Calculations with r2SCAN in Quantum ESPRESSO yield the band gaps for 7 crystals that contain nitrogen. These values make up the table. A separate relaxation with r2SCAN+D3(BJ) supplied the crystal structures. The formula alone fixes the mean atomic mass listed in the table.

```json
[
  {"crystal": "MoN (WC type)", "mean atomic mass (u)": 54.98, "band gap (eV)": 0.0},
  {"crystal": "MoN (P6_3/mmc)", "mean atomic mass (u)": 54.98, "band gap (eV)": 0.0},
  {"crystal": "ZnSiN2 (P-6m2)", "mean atomic mass (u)": 30.37, "band gap (eV)": 0.0},
  {"crystal": "Al4PN3 (P-6m2)", "mean atomic mass (u)": 22.62, "band gap (eV)": 1.5},
  {"crystal": "B2PN (Cmm2)", "mean atomic mass (u)": 16.65, "band gap (eV)": 1.0},
  {"crystal": "B4PN3 (P-6m2)", "mean atomic mass (u)": 14.53, "band gap (eV)": 0.1},
  {"crystal": "AlB7N8 (Fmm2)", "mean atomic mass (u)": 13.42, "band gap (eV)": 4.3}
]
```

A mean band gap of 1.8 eV holds for the 3 crystals that contain boron. The rest have a mean of 0.4 eV. Where the band gap is larger, the mean atomic mass is usually lower. Compare Al4PN3 with B4PN3. The band gap is 1.5 eV for Al4PN3 and 0.1 eV for B4PN3. The mean atomic mass, however, is 22.62 u for Al4PN3 and 14.53 u for B4PN3, so it is higher for Al4PN3.